**Table of density of states near the Fermi level, distance to the site's neighbours and change in volume per atom for point defects in crystals that contain aluminium**

For each of 11 point defects in crystals that contain aluminium, the table gives the density of states near the Fermi level, distance to the site's neighbours and change in volume per atom as calculated with PBEsol in the unnamed plane-wave code.

| crystal | crystal structure | defect | DOS within 0.4 eV of the Fermi level (states/eV per atom) | mean distance to neighbours (Å) | change in volume (%) |
|---|---|---|---|---|---|
| Al2Cu | I4/mcm | 6.25% Sb | 0.3 | 3.00 | 2.657 |
| TiAl3 | Cu3Au type | Sn-doped, cell of 32 atoms | 0.6 | 2.86 | 1.526 |
| AlPd | P2_13 | Ge-doped, cell of 32 atoms | 0.2 | 2.60 | 0.220 |
| AlFe | CsCl type | Ga-doped, cell of 32 atoms | 1.1 | 2.44 | 0.065 |
| Al3Ni2 | P-3m1 | Fe-doped, cell of 45 atoms | 0.3 | 2.51 | 0.060 |
| Al2BiP | R-3m | 3.12% Hf, −1.2% biaxial strain in the (0001) plane | 0.4 | 2.58 | −0.400 |
| ScAl2 | cubic Laves | 12.5% Hf | 0.5 | 3.13 | −0.725 |
| Al3Fe5 | Im-3m | Si-doped, cell of 32 atoms | 1.0 | 2.39 | −0.758 |
| Ti5Al2C3 | R-3m | 16.7% N | 0.4 | 2.10 | −0.871 |
| Ba10Al10InBi | Pmm2 | 5% Y | 0.6 | 3.88 | −1.007 |
| Al | I4/mmm | 6.25% Ir | 0.4 | 2.77 | −3.485 |

The highest density of states near the Fermi level in the table belongs to Ga-doped AlFe (1.1 states/eV per atom), the lowest to Ge-doped AlPd (0.2 states/eV per atom). In this table, the change in volume per atom and the density of states near the Fermi level show no clear relation.